### Distance to the site's neighbours and change in volume per atom of arsenic-doped crystals

The table lists the distance to the site's neighbours and change in volume per atom of 10 arsenic-doped crystals, calculated with LDA in VASP.

<table>
<tr><th>crystal</th><th>crystal structure</th><th>defect</th><th>mean distance to neighbours (Å)</th><th>change in volume (%)</th></tr>
<tr><td>Y2O3</td><td>R-3c</td><td>As-doped, cell of 30 atoms</td><td>2.938</td><td>6.418</td></tr>
<tr><td>CsZnBP2O8</td><td>P-1</td><td>As-doped, cell of 26 atoms</td><td>1.701</td><td>1.917</td></tr>
<tr><td>FeS2</td><td>Pnnm</td><td>As-doped, cell of 24 atoms</td><td>2.285</td><td>1.315</td></tr>
<tr><td>MgS</td><td>rock salt</td><td>As-doped, cell of 32 atoms</td><td>2.621</td><td>1.287</td></tr>
<tr><td>SiGe7</td><td>P3m1</td><td>As-doped, cell of 32 atoms</td><td>2.509</td><td>1.138</td></tr>
<tr><td>In3SbP2</td><td>P3m1</td><td>As-doped, cell of 24 atoms</td><td>2.631</td><td>0.821</td></tr>
<tr><td>Si9Ge</td><td>R3m</td><td>As-doped, cell of 40 atoms</td><td>2.420</td><td>0.030</td></tr>
<tr><td>Si</td><td>diamond</td><td>As-doped, cell of 32 atoms</td><td>2.410</td><td>−0.028</td></tr>
<tr><td>S</td><td>P3_121</td><td>As-doped, +1.5% biaxial strain in the (0001) plane, cell of 24 atoms</td><td>2.267</td><td>−0.114</td></tr>
<tr><td>WSe2</td><td>P6_3/mmc</td><td>As-doped, −0.5% biaxial strain in the (0001) plane, cell of 24 atoms</td><td>2.508</td><td>−1.562</td></tr>
</table>

Within this set of crystals, the change in volume per atom cannot be inferred from the distance to the site's neighbours, since no clear connection between the two is present.